Here I report calculated density, bulk modulus and lattice parameter a for 10 crystals of the CsCl type. All values come from SCAN calculations carried out in VASP.

| crystal | density (g/cm³) | bulk modulus (GPa) | a (Å) |
|---|---|---|---|
| MgPd | 7.100 | 114 | 3.13 |
| CdAg | 9.902 | 94 | 3.33 |
| HfRu | 14.125 | 217 | 3.20 |
| CaPd | 5.693 | 71 | 3.50 |
| MgAg | 6.265 | 78 | 3.27 |
| ScAu | 10.592 | 128 | 3.36 |
| ZrRu | 9.246 | 196 | 3.26 |
| AlPd | 7.947 | 178 | 3.03 |
| CuPd | 10.823 | 181 | 2.97 |
| ScCu | 5.355 | 106 | 3.23 |

At the upper end of the density values lies HfRu with 14.125 g/cm³. At the lower end lies ScCu with 5.355 g/cm³. Crystals with a higher bulk modulus tend to have a higher density as well. An exception is found for MgPd and CdAg: the bulk modulus of MgPd is higher (114 GPa against 94 GPa), yet its density is lower (7.100 g/cm³ against 9.902 g/cm³).